# Point defects in crystals that contain aluminium, calculated gap between filled and empty levels and defect formation energy

Listed: gap between filled and empty levels and defect formation energy of 6 point defects in crystals that contain aluminium. All values were calculated with PBE+D3(BJ) in ABINIT 10.8.3.

\begin{tabular}{lrrrr}
\hline
crystal & crystal structure & defect & gap between filled and empty levels (eV) & defect formation energy (eV) \\
\hline
Al4SeS3 & P3m1 & Se interstitial, cell of 33 atoms & 1.11 & -0.23 \\
AlH3 & Pnnm & H vacancy (site 2 of 4), cell of 47 atoms & 0.81 & 1.38 \\
Al4Se3S & P3m1 & Se vacancy (site 3 of 3), cell of 31 atoms & 0.72 & 3.27 \\
Al4TeSe2S & P3m1 & Te vacancy, cell of 31 atoms & 0.68 & 1.80 \\
AlBPN & P-6m2 & B-on-P antisite, cell of 36 atoms & 0.03 & 2.28 \\
Al2SeS & P-6m2 & Al vacancy (next to 1 Al and 3 S), +1.5\% biaxial strain in the (0001) plane, cell of 31 atoms & 0.00 & 2.73 \\
\hline
\end{tabular}

A tendency is seen for the defect formation energy to be lower in crystals whose gap between filled and empty levels is larger. The Se vacancy in Al4Se3S and the B-on-P antisite in AlBPN run against this. The Se vacancy in Al4Se3S has the larger gap between filled and empty levels (0.72 eV against 0.03 eV), but its defect formation energy, 3.27 eV, is higher than the 2.28 eV of the B-on-P antisite in AlBPN.

The energies listed are for neutral defects, with the pure elements as the source and sink of the exchanged atoms.